### Crystals of space group P1 that contain phosphorus: lattice parameter b and lattice parameter c

The lattice parameter b and lattice parameter c of 6 crystals of space group P1 that contain phosphorus were calculated with LDA in VASP and are gathered in the table that follows. The column of mean atomic masses is derived from the formulas and is independent of the calculations.

| crystal | b (Å) | c (Å) | mean atomic mass (u) |
|---|---|---|---|
| CsZnBAsPO8 | 7.77 | 7.968 | 34.08 |
| ScAl6Ga3In2P12 | 7.82 | 10.066 | 42.39 |
| Cs2Zn2B2As3PO16 | 7.89 | 8.005 | 35.77 |
| Ga4B2Sb3P3 | 6.60 | 6.686 | 63.23 |
| Al2In10Sb10AsP | 9.99 | 9.989 | 105.24 |
| Cs2Zn2B2AsP3O16 | 7.78 | 7.917 | 32.39 |

No crystal here exceeds Al2In10Sb10AsP in lattice parameter b, and none falls below Ga4B2Sb3P3, whose value of 6.60 Å compares with 9.99 Å for Al2In10Sb10AsP. The lattice parameter b and the lattice parameter c move largely in step, and a larger lattice parameter c is found mostly among the crystals whose lattice parameter b is larger.

Among the crystals that break the pattern are Cs2Zn2B2As3PO16 and ScAl6Ga3In2P12, where a larger lattice parameter b for Cs2Zn2B2As3PO16 (7.89 Å against 7.82 Å) goes with a smaller lattice parameter c (8.005 Å against 10.066 Å). The crystals CsZnBAsPO8 and ScAl6Ga3In2P12 have nearly the same lattice parameter b, 7.77 Å and 7.82 Å, but their lattice parameter c differs clearly, at 7.968 Å and 10.066 Å.